**Computed Fermi velocity and density of states near the Fermi level across crystals that contain copper**

Calculations with the unnamed code at the HISS level have now been completed for 6 crystals that contain copper, and the table gives their Fermi velocity and density of states near the Fermi level. As input, the calculations used structures previously relaxed with r2SCAN. The mean atomic mass is not a calculated result but follows from the formula.

| crystal | structure | mean atomic mass (u) | mean Fermi velocity (×10⁵ m/s) | DOS within 0.2 eV of the Fermi level (states/eV per atom) |
|---|---|---|---|---|
| Cu3Pd | Cu3Au type | 74.3 | 10.7 | 0.239 |
| InNiCu2 | P4/mmm | 75.2 | 9.7 | 0.293 |
| ZnNiCu2 | P4/mmm | 62.8 | 9.1 | 0.212 |
| AlNiCu2 | P4/mmm | 53.2 | 9.0 | 0.292 |
| TiAlCu2 | Heusler | 50.5 | 6.9 | 0.312 |
| NiCu2Pt | P4/mmm | 95.2 | 6.6 | 0.429 |

At 10.7 ×10⁵ m/s, the Fermi velocity of Cu3Pd is the highest in the set, while NiCu2Pt comes lowest with 6.6 ×10⁵ m/s. As a rule, a higher density of states near the Fermi level goes along with a lower Fermi velocity in this table. For Cu3Pd and ZnNiCu2, things go the other way: Cu3Pd leads in density of states near the Fermi level with 0.239 states/eV per atom against 0.212 states/eV per atom, but its Fermi velocity is higher, at 10.7 ×10⁵ m/s compared with 9.1 ×10⁵ m/s.